The 10 crystals that contain selenium in the table were treated with PBEsol in VASP 6.6.1, and their mean nearest-neighbour distance and formation energy are given as calculated. The mean atomic mass is independent of the calculations, being determined by the formula.

| crystal | structure | mean nearest-neighbour distance (Å) | mean atomic mass (u) | formation energy (eV/atom) |
|---|---|---|---|---|
| Y4SeS3 | Pm-3m | 2.7599 | 66 | -2.0528 |
| SrLi2Nb2Se7 | I4/mmm | 2.6017 | 70 | -0.8821 |
| Li2HgSiTeSe3 | P1 | 2.4227 | 76 | -0.6246 |
| Pb3Te2Se | I4/mmm | 3.1072 | 159 | -0.4101 |
| SnBi2Se4 | I-4m2 | 2.9127 | 122 | -0.3054 |
| Mg3Hg3Te5Se | P3m1 | 2.7597 | 116 | -0.5080 |
| Ti5Se4 | I4/m | 2.5828 | 62 | -1.1424 |
| Zn2CdSeS2 | Imm2 | 2.3855 | 64 | -0.6912 |
| Zn3HgTe2Se2 | Cm | 2.5466 | 101 | -0.3957 |
| Zn2Pb6Te5Se3 | Amm2 | 2.8980 | 141 | -0.3300 |

The mean nearest-neighbour distance ranges from 2.3855 Å for Zn2CdSeS2 to 3.1072 Å for Pb3Te2Se. Crystals with a larger mean nearest-neighbour distance tend to have a higher mean atomic mass as well. One departure from this trend concerns Y4SeS3 and Zn3HgTe2Se2. Although the mean nearest-neighbour distance of Y4SeS3 is larger (2.7599 Å versus 2.5466 Å), its mean atomic mass is lower (66 u versus 101 u). The mean nearest-neighbour distance is 2.7599 Å for Y4SeS3 and 2.7597 Å for Mg3Hg3Te5Se, nearly equal, whereas the mean atomic mass is clearly different at 66 u and 116 u respectively. Calculations of this kind do not show whether all of these crystals can be made, and some of them exist only on paper.